Below you'll find the elastic constant C12, density and elastic constant C44 of 11 crystals of three elements. Everything was calculated in MACE at the MACE-MPA-0+D3(BJ) level.

```
crystal,C12 (GPa),density (g/cm³),C44 (GPa)
CdPb3O4 (P4mm),63.2,8.62,10.04
PaYO4 (I4_1/amd),100.5,8.22,54.33
Ga2BiN3 (P3m1),92.8,7.81,12.68
NaTaO3 (P4/mbm),83.0,6.95,84.13
In2CdO4 (spinel),115.1,6.79,60.46
Ga2CdO4 (spinel),140.9,6.44,85.90
NaSbO3 (P4/mbm),112.5,5.49,96.19
Y2Te2S (R-3m),0.9,5.26,0.57
As4Te3S3 (R3m),63.9,5.25,7.89
MgSn3O4 (P4mm),85.1,5.22,7.86
YScO3 (R32),141.3,4.58,71.64
```

Roughly speaking, crystals with a higher elastic constant C12 tend to have a higher elastic constant C44 too. PaYO4 and NaTaO3 don't follow the trend. The elastic constant C12 of PaYO4 is 100.5 GPa, that of NaTaO3 83.0 GPa, yet PaYO4 has the lower elastic constant C44: 54.33 GPa against 84.13 GPa. The 8 crystals that contain oxygen have a mean elastic constant C12 of 105.2 GPa, the rest 52.5 GPa.